Each row of the table is one of 15 crystals of space group P4/nmm, with its band gap and mean nearest-neighbour distance as obtained from LAK calculations in VASP 6.6.1.

| crystal | band gap (eV) | mean nearest-neighbour distance (Å) |
|---|---|---|
| CsMnBi | 0.6 | 3.29 |
| KMgBi | 0.5 | 3.25 |
| RbMnBi | 0.6 | 3.23 |
| KMgSb | 1.7 | 3.17 |
| Pb2SeS | 1.1 | 3.04 |
| BaMgSi | 0.0 | 3.03 |
| KMgAs | 2.0 | 2.97 |
| ZrAu | 0.0 | 2.91 |
| TaRe | 0.0 | 2.77 |
| CuW | 0.0 | 2.60 |
| BaZnPF | 1.1 | 2.58 |
| LaOF | 4.7 | 2.40 |
| NiRhAs | 0.0 | 2.39 |
| NiIrAs | 0.0 | 2.38 |
| MgPbO2 | 2.2 | 2.17 |

Of the crystals in the table, CsMnBi has the largest mean nearest-neighbour distance, at 3.29 Å, and MgPbO2 has the smallest, at 2.17 Å. In this table, the band gap and the mean nearest-neighbour distance show no clear relation to each other. The mean nearest-neighbour distance increases at each step of the series KMgAs 2.97 Å, KMgSb 3.17 Å, KMgBi 3.25 Å. In this series, one element moves down a group while the rest stay the same.